We compute the volumes per atom of 9 crystals that contain rubidium with MACE-MPA-0, using MACE, and collect the results in the table below. The mean atomic mass does not come from the calculations but follows directly from the formula.

```
crystal             volume per atom (Å³)  mean atomic mass (u)
RbKAu2 (Heusler)                  34.560                   130
RbCd4As3 (P4/mmm)                 28.079                    95
CsRbSnBr6 (F-43m)                 38.518                    91
RbBr (CsCl type)                  36.728                    83
RbBr (zinc blende)                58.486                    83
RbBiO2 (C2/c)                     23.284                    82
RbF (P6_3/mmc)                    27.864                    52
Rb3RuF6 (I4/mmm)                  20.891                    47
RbScRu2O6 (I-42m)                 12.006                    43
```

RbBr (zinc blende) has the largest volume per atom in the table (58.486 Å³), and RbScRu2O6 has the smallest volume per atom (12.006 Å³). A higher mean atomic mass mostly goes with a larger volume per atom in this set.

RbKAu2 and RbBr (zinc blende) illustrate a departure: the mean atomic mass is 130 u for RbKAu2 and 83 u for RbBr (zinc blende), but the volume per atom of RbKAu2 (34.560 Å³) is smaller than that of RbBr (zinc blende) (58.486 Å³). RbCd4As3 and RbBr (CsCl type) form another exception. RbCd4As3 has the higher mean atomic mass (95 u versus 83 u), yet its volume per atom is smaller (28.079 Å³ versus 36.728 Å³). RbBr (zinc blende) and RbBiO2 have nearly the same mean atomic mass (83 u and 82 u) but clearly different volume per atom (58.486 Å³ and 23.284 Å³).